# Selenium-doped crystals: computed distance to the site's neighbours, change in volume per atom and substitution energy

The table below lists the distance to the site's neighbours, change in volume per atom and substitution energy of 8 selenium-doped crystals, calculated with PBEsol in VASP 6.6.1.

```
crystal   crystal structure                      defect  mean distance to neighbours (Å)  change in volume (%)  substitution energy (eV)
ZrSiO4             I4_1/amd  Se-doped, cell of 48 atoms                            2.104                  3.08                       6.7
Zn5TeS4                 R3m  Se-doped, cell of 30 atoms                            2.444                  1.04                       0.3
ZnGaPS                  R3m  Se-doped, cell of 28 atoms                            2.447                  1.02                       0.3
YSc2N3                P-3m1  Se-doped, cell of 24 atoms                            2.479                  5.31                       2.1
NbP                  I4_1md  Se-doped, cell of 36 atoms                            2.570                  0.64                       0.5
Al2GaSb3              I-4m2  Se-doped, cell of 30 atoms                            2.595                 -0.66                      -0.1
In2AsP                P-4m2  Se-doped, cell of 24 atoms                            2.729                  2.27                       0.1
PbTe              rock salt  Se-doped, cell of 32 atoms                            3.128                 -0.88                      -0.2
```

The smallest change in volume per atom is obtained for Se-doped PbTe (-0.88 %) and the largest change in volume per atom for Se-doped YSc2N3 (5.31 %). A larger change in volume per atom mostly goes together with a higher substitution energy in this table. Exceptions exist, such as Se-doped In2AsP compared with Se-doped NbP. The change in volume per atom of Se-doped In2AsP (2.27 %) is larger than that of Se-doped NbP (0.64 %), but its substitution energy (0.1 eV) is lower than 0.5 eV. The energies given are for neutral defects, where atoms are exchanged with the pure elements.